Crystals that contain niobium: densities of states near the Fermi level

Below are 12 crystals that contain niobium. Their densities of states near the Fermi level were calculated with HSE06. The program was VASP. These calculations start from structures relaxed with r2SCAN. The mean atomic mass is not a result of the calculations. It follows from the formula.

```
crystal	structure	mean atomic mass (u)	DOS within 0.2 eV of the Fermi level (states/eV per atom)
NbPt	CsCl type	144	1.035
NbW	Fd-3m	138	0.613
TaNbRh6	P4/mmm	111	0.343
NbCo2Pt	Heusler	101	0.368
Ta2NbC3	P-3m1	82	0.273
ZrNbWC3	P3m1	67	0.263
NbS	I4_1md	62	0.436
Ba2NbO4	I4/mmm	62	0.263
NbSi	Cmcm	60	0.409
NbN	WC type	53	0.026
Nb4CN3	Cmmm	53	0.288
NbWSi2C4	P3m1	48	0.238
```

The highest density of states near the Fermi level in the table belongs to NbPt, at 1.035 states/eV per atom. The lowest belongs to NbN, at 0.026 states/eV per atom. The mean atomic mass and the density of states near the Fermi level tend to rise together. There may be exceptions.

Compare Ta2NbC3 with NbSi. Ta2NbC3 has a mean atomic mass of 82 u, NbSi one of 60 u. Still, Ta2NbC3 has a lower density of states near the Fermi level, with 0.273 states/eV per atom against 0.409 states/eV per atom. TaNbRh6 and NbS are another exception. TaNbRh6 has the higher mean atomic mass, with 111 u against 62 u. Yet its density of states near the Fermi level of 0.343 states/eV per atom is lower than that of NbS, which is 0.436 states/eV per atom.